### A table of volume per atom, density and formation energy for crystals of space group R3m

Below are the volume per atom, density and formation energy of 16 crystals of space group R3m. All values were calculated with PBE in VASP.

```
crystal      volume per atom (Å³)  density (g/cm³)  formation energy (eV/atom)
VSiC2                       11.06            3.866                      0.0541
Y2Sc4GaN7                   12.18            5.118                     -1.5294
Ga3In2N5                    13.47            6.273                     -0.1646
MgCd4O5                     16.09            5.717                     -1.2983
AlIn4Sb2N3                  20.29            6.317                     -0.0837
MgRhP2                      20.89            3.759                     -0.2081
Zn7Se3S4                    21.62            4.514                     -0.7503
Al7As3P4                    21.97            2.902                     -0.5601
Si5Ge2Sn                    22.96            3.656                      0.0842
Al2Ga3SbAs4                 24.89            4.566                     -0.3432
Si3Ge5Sn2                   24.99            4.551                      0.0794
Cd2AgAuBi2                  26.47            9.907                     -0.0287
GeSb2P2I2                   27.58            5.434                      0.0917
In5Sb4P                     34.42            5.269                     -0.1101
HgGeBiSb                    35.30            7.103                      0.2073
LiYTe2                      37.53            3.883                     -1.0493
```

For these crystals, knowing the density says little about the formation energy. Although Zn7Se3S4 and Si3Ge5Sn2 are close in density (4.514 g/cm³ against 4.551 g/cm³), their formation energies are clearly apart: -0.7503 eV/atom for Zn7Se3S4 and 0.0794 eV/atom for Si3Ge5Sn2. Among these crystals, the density is highest for Cd2AgAuBi2 (9.907 g/cm³) and lowest for Al7As3P4 (2.902 g/cm³).